Calculated density of states near the Fermi level and work function of sheets that contain niobium

We calculated the density of states near the Fermi level and work function of 7 sheets that contain niobium. The calculations used vdW-DF-C09 and were run in SIESTA 5.4.2. The structures used here were relaxed with PBE+D3(BJ) before these calculations were made.

```
crystal            form  DOS within 0.2 eV of the Fermi level (states/eV per atom)  work function (eV)
NbSe2          4 layers                                                      0.921                5.76
NbWSeS3        2 layers                                                      0.559                5.96
NbS2           4 layers                                                      0.864                6.19
Nb2CS2         3 layers                                                      0.302                5.55
NbMoS4         3 layers                                                      0.505                6.22
NbWMoS6    single layer                                                      0.364                6.00
ScNbSe2S2      2 layers                                                      0.176                5.84
```

The data give no clear trend between the density of states near the Fermi level and the work function.